Shear modulus, longitudinal speed of sound and mean nearest-neighbour distance for a set of crystals of space group Amm2

The shear modulus, longitudinal speed of sound and mean nearest-neighbour distance in the following table are calculated values. They were obtained with MACE-MPA-0 in MACE for 8 crystals of space group Amm2.

| crystal | shear modulus (GPa) | longitudinal speed of sound (km/s) | mean nearest-neighbour distance (Å) |
|---|---|---|---|
| Ni2PtRu3Si3 | 82 | 5.7 | 2.3342 |
| TaNbW | 62 | 4.7 | 2.8011 |
| KLaRu2O6 | 62 | 6.0 | 2.1261 |
| Sr2ScNbO6 | 59 | 6.4 | 2.1153 |
| Ti3Ni5 | 51 | 5.6 | 2.4940 |
| SrRu2PbO6 | 51 | 5.0 | 2.1299 |
| Al3NiCuPt | 43 | 5.0 | 2.5185 |
| AlGa3Sb2P2 | 33 | 4.9 | 2.4733 |

In most cases, the crystals whose longitudinal speed of sound is higher are those whose mean nearest-neighbour distance is smaller. Not every pair fits. Take Ti3Ni5 (longitudinal speed of sound 5.6 km/s, mean nearest-neighbour distance 2.4940 Å) and SrRu2PbO6 (longitudinal speed of sound 5.0 km/s, mean nearest-neighbour distance 2.1299 Å): Ti3Ni5 has the higher longitudinal speed of sound, yet its mean nearest-neighbour distance is larger. The 3 crystals that contain oxygen have a mean longitudinal speed of sound of 5.8 km/s, the others one of 5.2 km/s.